Films with (110) faces: band gap and ionisation energy

The table lists the band gap and ionisation energy of 15 films with (110) faces, calculated with PBEsol in VASP 6.6.1. All calculations start from structures relaxed with PBE.

```
crystal        crystal structure              film  band gap (eV)  ionisation energy (eV)
CsCl(110)              rock salt            17.5 Å           4.18                     5.5
RbKIBr(110)               P4/mmm            14.1 Å           3.93                     5.8
CsTlBrCl(110)               P4mm             6.9 Å           3.59                     5.3
Pb2ClOF(110)                Cmme            10.6 Å           2.64                     5.7
NbBO4(110)              I4_1/amd             6.7 Å           2.61                     7.9
ZnBeO2(110)                I-42d             9.1 Å           2.60                     6.4
MgZn2O3(110)              Cmc2_1             9.7 Å           1.79                     5.7
AlCuS2(110)                I-42d             7.5 Å           1.77                     5.6
SiC(110)             zinc blende  10.8 Å, H-capped           1.69                     5.0
InAs(110)            zinc blende             4.4 Å           1.46                     5.1
ScAlN2(110)               P4/mmm             4.3 Å           1.04                     3.6
Li3Sb(110)                 Fm-3m            13.9 Å           1.04                     3.9
GaCuTe2(110)               I-42d             8.6 Å           0.89                     4.8
BAs(110)             zinc blende            10.2 Å           0.35                     5.2
GeSn(110)            zinc blende  11.0 Å, H-capped           0.32                     4.4
```

- The ionisation energy mostly follows the band gap. A crystal whose band gap is larger usually also has a higher ionisation energy.
- An exception appears with CsCl(110), whose band gap of 4.18 eV exceeds that of ZnBeO2(110) (2.60 eV). Its ionisation energy, 5.5 eV, is nevertheless lower than that of ZnBeO2(110), 6.4 eV.
- The same happens for CsTlBrCl(110) compared with MgZn2O3(110). With 3.59 eV against 1.79 eV, CsTlBrCl(110) has the larger band gap of the two, while its ionisation energy (5.3 eV) is lower than that of MgZn2O3(110) (5.7 eV).
- NbBO4(110) has the highest ionisation energy, at 7.9 eV. ScAlN2(110) has the lowest, at 3.6 eV.
- The band gap hardly separates Pb2ClOF(110) (2.64 eV) from NbBO4(110) (2.61 eV). The ionisation energy does, at 5.7 eV against 7.9 eV.